**Computed net spin moment per atom and degree of spin polarisation near the Fermi level of crystals that contain ruthenium**

Here you will find calculated values of the net spin moment per atom and degree of spin polarisation near the Fermi level for 9 crystals that contain ruthenium. The calculations were done with WC in FLEUR. Before these calculations, all structures were relaxed with a different method, PBE.

| crystal | structure | net moment per atom (μB) | degree of spin polarisation (%) |
|---|---|---|---|
| MnRu | Cmmm | 1.5 | 43 |
| CoRu | Cmmm | 1.2 | 21 |
| Co3Ru | Cmmm | 1.1 | 25 |
| Co5Ru3 | Pmm2 | 0.7 | 4 |
| Al2CoNiRu | I4mm | 0.5 | 51 |
| Co6RuW | P-6m2 | 0.4 | 14 |
| CoNiRu2 | Pmmm | 0.3 | 5 |
| Zn2RhRu | Heusler | 0.2 | 41 |
| LuAg2RuO4 | C2/m | 0.1 | 75 |

The highest degree of spin polarisation near the Fermi level in the table belongs to LuAg2RuO4, at 75 %. The lowest belongs to Co5Ru3, at 4 %. Knowing the net spin moment per atom of a crystal in this set does not tell you much about its degree of spin polarisation near the Fermi level. The 6 crystals that contain cobalt have a mean degree of spin polarisation near the Fermi level of 20 %, and the others one of 53 %.